Listed are 7 crystals that contain nitrogen together with their minimum optical phonon frequency and formation energy. The numbers come from calculations with PET-OMAD-S, run in UPET.

\begin{tabular}{lrrr}
\hline
crystal & structure & min. optical phonon at Γ (cm⁻¹) & formation energy (eV/atom) \\
\hline
AlGa4Sb4N & R3m & -124.6 & 0.02 \\
B3AsN2 & I-4m2 & 277.6 & -0.34 \\
ScAlN2 & P-3m1 & 121.7 & -1.67 \\
HfSi5N8 & F-43m & 189.1 & -1.11 \\
Nb2VCN2 & I4mm & 121.5 & -0.97 \\
YAl6GaN8 & Pm & 87.9 & -1.30 \\
ZrHfTiN3 & Imm2 & 151.9 & -1.93 \\
\hline
\end{tabular}

The minimum optical phonon frequency does not appear to depend in any clear way on the formation energy for these crystals. Of all entries, AlGa4Sb4N has the highest formation energy (0.02 eV/atom) and ZrHfTiN3 has the lowest formation energy (-1.93 eV/atom).

In the phonon table, a negative frequency stands for an imaginary one. An imaginary frequency means the structure is not stable in this form. Keep in mind that such calculations say nothing about whether each of these crystals can actually be made. Some are known only from calculations.